Calculated elastic constant C44, elastic constant C11, band gap and Debye temperature of crystals that contain fluorine

The table below lists the elastic constant C44, elastic constant C11, band gap and Debye temperature of 7 crystals that contain fluorine, calculated with PBE in Quantum ESPRESSO.

```
crystal         structure  C44 (GPa)  C11 (GPa)  band gap (eV)  elastic Debye temperature (K)
CuSnPF             P4/mmm       20.4      90.75          0.000                          324.0
MnTlF3   cubic perovskite       22.2      98.62          1.232                          250.2
Na2NiF6             Fm-3m       13.3      43.82          1.597                          288.2
Cs2TiF6             P-3m1        5.7      37.29          4.997                          165.9
KMgF3    cubic perovskite       44.0     122.56          6.966                          527.3
K2SiF6              Fm-3m        9.4      31.50          7.210                          249.2
LiF             rock salt       60.4     109.91          8.909                          691.8
```

Among these crystals, the band gap is largest for LiF (8.909 eV) and smallest for CuSnPF (0.000 eV). No clear connection between the band gap and the elastic constant C44 can be discerned in these data.